**Calculated heat capacity at 300 K, elastic constant C33, basal-plane thermal expansion coefficient at 300 K and elastic constant C11 of crystals that contain rubidium**

Listed below are 11 crystals that contain rubidium with their heat capacity at 300 K, elastic constant C33, basal-plane thermal expansion coefficient at 300 K and elastic constant C11, calculated in UPET at the PET-OMAD-S level.

\begin{tabular}{lrrrrr}
\hline
crystal & structure & isobaric heat capacity at 300 K (J/(K·mol of atoms)) & C33 (GPa) & basal-plane thermal expansion coefficient at 300 K (×10⁻⁶/K) & C11 (GPa) \\
\hline
RbLiSe & P4/nmm & 24.18 & 33.9 & 35.67 & 46.5 \\
RbAuTe & P6\_3/mmc & 25.12 & 28.4 & 9.98 & 84.3 \\
RbScSe2 & R-3m & 24.58 & 82.1 & 13.24 & 75.3 \\
Rb2PtC2 & P-3m1 & 21.47 & 316.9 & 35.18 & 39.0 \\
RbBiS2 & R-3m & 24.95 & 67.9 & 18.49 & 73.4 \\
RbLuSe2 & R-3m & 24.80 & 79.1 & 15.51 & 66.3 \\
Rb2HgO2 & I4/mmm & 23.48 & 75.3 & 36.76 & 35.4 \\
Rb2PdC2 & P-3m1 & 21.66 & 240.5 & 35.95 & 35.0 \\
RbTlO2 & R-3m & 23.09 & 128.2 & 15.94 & 122.7 \\
RbLiS & P4/nmm & 23.70 & 38.5 & 35.11 & 57.2 \\
Rb2HgSnTe4 & I-42m & 25.54 & 38.2 & 27.79 & 28.3 \\
\hline
\end{tabular}

Ordering the crystals by basal-plane thermal expansion coefficient at 300 K shows that the elastic constant C11 is generally lower where the basal-plane thermal expansion coefficient at 300 K is larger. Compared with Rb2HgSnTe4, RbLiSe has a larger basal-plane thermal expansion coefficient at 300 K (35.67 ×10⁻⁶/K against 27.79 ×10⁻⁶/K) but an elastic constant C11 that is higher (46.5 GPa against 28.3 GPa). This pair runs against the tendency. The basal-plane thermal expansion coefficient at 300 K ranges from 9.98 ×10⁻⁶/K for RbAuTe to 36.76 ×10⁻⁶/K for Rb2HgO2.